**Crystals of space group R-3m: density and volume per atom**

The table lists the density and volume per atom of 10 crystals of space group R-3m, calculated with PET-OMAD-S in UPET. The mean atomic mass is not a calculated result. It follows from the formula.

| crystal | mean atomic mass (u) | density (g/cm³) | volume per atom (Å³) |
|---|---|---|---|
| Ti2NbB6 | 28 | 5.4 | 8.61 |
| MgCdSe2 | 74 | 5.7 | 21.37 |
| Zr3Ge3N8 | 43 | 6.1 | 11.82 |
| TiSnN2 | 49 | 6.7 | 12.06 |
| Ti2Nb3N5 | 44 | 7.4 | 10.03 |
| Al2Cu5Ag | 60 | 7.8 | 12.74 |
| Zr3Nb2N5 | 53 | 7.8 | 11.24 |
| HfTiC2 | 63 | 9.4 | 11.09 |
| Hf4C3N | 96 | 13.2 | 12.05 |
| W2Mo3 | 131 | 13.7 | 15.91 |

At the two ends of the volume per atom range are MgCdSe2, with 21.37 Å³, and Ti2NbB6, with 8.61 Å³. The mean atomic mass and the volume per atom tend to rise together: where the mean atomic mass is higher, the volume per atom is usually larger.

The tendency does not hold for HfTiC2 and TiSnN2. With a mean atomic mass of 63 u against 49 u, HfTiC2 still has a volume per atom of 11.09 Å³, which is smaller than the 12.06 Å³ of TiSnN2. The mean volume per atom is 9.96 Å³ for the 3 crystals that contain niobium and 13.86 Å³ for all others.